### Table of formation energy, density and mean nearest-neighbour distance for crystals of two elements

This table holds calculated values, not measured ones: the formation energy, density and mean nearest-neighbour distance of 12 crystals of two elements, obtained with MACE-MPA-0 in MACE 0.3.16.

```
crystal     structure  formation energy (eV/atom)  density (g/cm³)  mean nearest-neighbour distance (Å)
Ge3N4           Fd-3m                        0.02             6.31                               1.9470
MnS2             Pnnm                       −0.54             4.79                               2.2449
WP           wurtzite                        0.04            11.18                               2.3860
YCo5           P6/mmm                       −0.10             7.68                               2.4993
PdS         NiAs type                       −0.16             6.89                               2.5596
Ni3Pd      Cu3Au type                        0.04             9.67                               2.5788
NbCo3      Cu3Au type                       −0.15             9.21                               2.5813
RuMo2       CdI2 type                        0.17            10.72                               2.6587
Zr2Fe          I4/mcm                       −0.14             7.11                               2.7136
TaAl2            Cmmm                       −0.23             8.11                               2.7350
RuW             Fd-3m                        0.15            15.84                               2.7641
Na2S     antifluorite                       −1.09             1.82                               2.8492
```

On the whole, the formation energy is higher where the density is higher, though not in every case. TaAl2 and Ge3N4 go against this: with 8.11 g/cm³ against 6.31 g/cm³, TaAl2 has the higher density, while its formation energy (−0.23 eV/atom) is lower than that of Ge3N4 (0.02 eV/atom). The highest density in the table belongs to RuW, at 15.84 g/cm³, and the lowest to Na2S, at 1.82 g/cm³.